Crystals of space group I4/mmm that contain rhenium and their calculated lattice parameter a and density

MACE-MPA-0 calculations with MACE 0.3.16 were performed for 8 crystals of space group I4/mmm that contain rhenium, and the resulting lattice parameter a and density are given in the table. The mean atomic mass column is determined by the formula of each crystal, not by the calculations.

| crystal | mean atomic mass (u) | a (Å) | density (g/cm³) |
|---|---|---|---|
| MgReBiSb | 135.3 | 4.3470 | 9.9 |
| BaReBiSb | 163.6 | 4.2924 | 9.1 |
| CaReBiSb | 139.3 | 4.2420 | 9.2 |
| LiReBiSb | 131.0 | 4.1349 | 9.8 |
| Re3Mo | 163.6 | 3.9568 | 17.6 |
| Pt3Re | 192.9 | 3.9466 | 21.1 |
| IrRe3 | 187.7 | 3.8960 | 21.0 |
| Re2W | 185.4 | 3.1435 | 20.2 |

Among the crystals listed, MgReBiSb exhibits the largest lattice parameter a, at 4.3470 Å, while Re2W exhibits the smallest, at 3.1435 Å. Crystals with a higher density tend to show a smaller lattice parameter a. An exception is provided by MgReBiSb and CaReBiSb: MgReBiSb has the higher density (9.9 g/cm³ against 9.2 g/cm³), yet its lattice parameter a is larger (4.3470 Å against 4.2420 Å). The mean lattice parameter a is 4.2541 Å for the 4 members that contain antimony and 3.7357 Å for the remainder of the set.